Elastic constant C11, density and mean nearest-neighbour distance of crystals that contain tin from calculation

Calculated elastic constant C11, density and mean nearest-neighbour distance of 7 crystals that contain tin are collected in the table. All values were obtained with PBEsol in VASP.

```
crystal,structure,C11 (GPa),density (g/cm³),mean nearest-neighbour distance (Å)
ZrSnPb2O6,P4/mmm,278,8.6,2.2113
Si9Sn,I-4m2,169,2.9,2.3833
SiGeSn6,P-4m2,85,5.4,2.6935
Li2CuSn,F-43m,83,5.4,2.6913
HgSnS2,P3m1,79,6.0,2.7848
CdSnSb2,I-42d,59,5.7,2.8055
Na2InSn,F-43m,26,4.5,3.2187
```

A larger mean nearest-neighbour distance is, in most cases, accompanied by a lower elastic constant C11. Compared with Li2CuSn, SiGeSn6 has a larger mean nearest-neighbour distance (2.6935 Å against 2.6913 Å) but a higher elastic constant C11 (85 GPa against 83 GPa), contrary to the trend. ZrSnPb2O6 has the highest elastic constant C11 in the table, and Na2InSn has the lowest elastic constant C11.